C-axis lattice thermal conductivity at 300 K and longitudinal speed of sound of crystals of space group I-4m2

The values in this table are c-axis lattice thermal conductivity at 300 K and longitudinal speed of sound for 12 crystals of space group I-4m2, calculated in UPET at the PET-MAD-S 1.6 level.

| crystal | c-axis lattice thermal conductivity at 300 K (W/(m K)) | longitudinal speed of sound (km/s) |
|---|---|---|
| AlGa2As3 | 25.8 | 5.0 |
| Ga2InSb2As | 8.1 | 4.0 |
| Al3Sb2As | 28.3 | 4.9 |
| MgZn4Te5 | 12.1 | 3.7 |
| Cd3SeS2 | 6.5 | 3.9 |
| Al2GaAs2P | 26.7 | 5.7 |
| Ga2InAsP2 | 24.7 | 5.0 |
| GaIn2SbAs2 | 7.2 | 4.0 |
| AlIn2N3 | 53.8 | 6.6 |
| GaB2P3 | 54.5 | 8.7 |
| Al2GaSb2As | 21.1 | 4.7 |
| Al2GaAs3 | 34.0 | 5.3 |

On the whole, the longitudinal speed of sound rises along with the c-axis lattice thermal conductivity at 300 K: where the c-axis lattice thermal conductivity at 300 K is higher, the longitudinal speed of sound is usually higher too. An example that does not fit is MgZn4Te5 against GaIn2SbAs2: 12.1 W/(m K) against 7.2 W/(m K) in c-axis lattice thermal conductivity at 300 K, but 3.7 km/s against 4.0 km/s in longitudinal speed of sound, so the longitudinal speed of sound of MgZn4Te5 is lower.